Calculated maximum zone-centre phonon frequency without LO shift, elastic constant C44 and shear modulus of crystals that contain copper

In the table that follows, 6 crystals that contain copper are listed together with their maximum zone-centre phonon frequency without LO shift, elastic constant C44 and shear modulus. These values were not measured but calculated, with PBEsol in CP2K 2026.2.

\begin{tabular}{lrrr}
\hline
crystal & max. phonon at Γ, no LO shift (cm⁻¹) & C44 (GPa) & shear modulus (GPa) \\
\hline
CdCuAgSiS4 (I-4) & 488.35 & 31.3 & 23.8 \\
Ba2CuTeSe6 (I4/m) & 222.83 & 9.8 & 13.9 \\
ZrCu2Au (Heusler) & 220.38 & 96.9 & 50.9 \\
ZnCuP (half-Heusler) & 219.85 & 42.8 & 31.6 \\
CuCl (zinc blende) & 171.04 & 6.6 & 6.4 \\
CuGeTeSe (P4/mmm) & 148.99 & 23.3 & 35.4 \\
\hline
\end{tabular}

Among the crystals of the table, ZrCu2Au had the highest elastic constant C44, at 96.9 GPa, and CuCl the lowest, at 6.6 GPa. As a tendency, the shear modulus increased along with the elastic constant C44 across the table. An exception was found in CdCuAgSiS4 and CuGeTeSe. Although the elastic constant C44 was higher for CdCuAgSiS4 (31.3 GPa) than for CuGeTeSe (23.3 GPa), the shear modulus of CdCuAgSiS4 was lower: 23.8 GPa against 35.4 GPa.